Computed density, formation energy and lattice parameter a for a set of crystals of the WC type

Using Quantum ESPRESSO 7.5 at the PBE level, we have calculated the density, formation energy and lattice parameter a of 16 crystals of the WC type. The results are collected in the table below. Values of the mean atomic mass are derived from the formula rather than from the calculations.

```
crystal  density (g/cm³)  mean atomic mass (u)  formation energy (eV/atom)   a (Å)
AlN                3.764                 20.49                       −0.59  2.8413
ScN                4.151                 29.48                       −1.42  3.1051
AlCu               5.485                 45.26                       −0.13  2.7941
ZrS                5.720                 61.64                       −1.67  3.4544
NbAl               5.734                 59.94                       −0.19  2.9397
YN                 5.744                 51.46                       −1.26  3.3546
VN                 6.274                 32.47                       −1.19  2.7391
TiCu               6.410                 55.71                        0.10  2.7041
NbP                6.419                 61.94                       −1.03  3.3294
TiIn               6.707                 81.34                       −0.02  3.0976
NbAs               7.845                 83.91                       −0.68  3.4282
NbN                8.123                 53.46                       −1.17  2.9597
MoN                8.985                 54.98                       −0.34  2.8703
CoRh              10.446                 80.92                        0.04  2.6600
HfN               13.224                 96.25                       −1.32  3.0983
PdIr              16.677                149.32                        0.18  2.7445
```

The lattice parameter a is largest for ZrS, at 3.4544 Å, and smallest for CoRh, at 2.6600 Å. On the whole, the data show an inverse tendency, with a smaller lattice parameter a mostly found alongside a higher formation energy. Comparing TiIn with VN illustrates a departure from the trend. With a formation energy of −0.02 eV/atom against −1.19 eV/atom, TiIn might be expected to follow the pattern, yet its lattice parameter a of 3.0976 Å is larger than the 2.7391 Å found for VN. The densities reported here may be slightly low, since PBE usually gives volumes somewhat larger than measured.